### Worked example: densities of states near the Fermi level of crystals of space group P3m1

This table gives calculated values of densities of states near the Fermi level for 6 crystals of space group P3m1. The calculations were done with WC in FLEUR. These calculations start from crystal structures that had been relaxed with another method, namely LDA. The mean atomic mass in the table is not a result of the calculations. It follows directly from the chemical formula.

\begin{tabular}{lrr}
\hline
crystal & DOS within 0.2 eV of the Fermi level (states/eV per atom) & mean atomic mass (u) \\
\hline
Al2Co2Ni & 1.2 & 46 \\
Co5NiPd2 & 0.9 & 71 \\
Co2NiSn2 & 0.9 & 83 \\
Ti2VCu3 & 0.9 & 56 \\
Co2NiGe2 & 0.8 & 64 \\
Co2NiSi2 & 0.7 & 47 \\
\hline
\end{tabular}

If you compare the density of states near the Fermi level with the mean atomic mass, you will not find any clear pattern here. The highest density of states near the Fermi level in this table is that of Al2Co2Ni, 1.2 states/eV per atom, while the lowest is that of Co2NiSi2, 0.7 states/eV per atom. The series Co2NiSi2 0.7 states/eV per atom, Co2NiGe2 0.8 states/eV per atom, Co2NiSn2 0.9 states/eV per atom changes just one element, going down a group of the periodic table. At each step, the density of states near the Fermi level increases.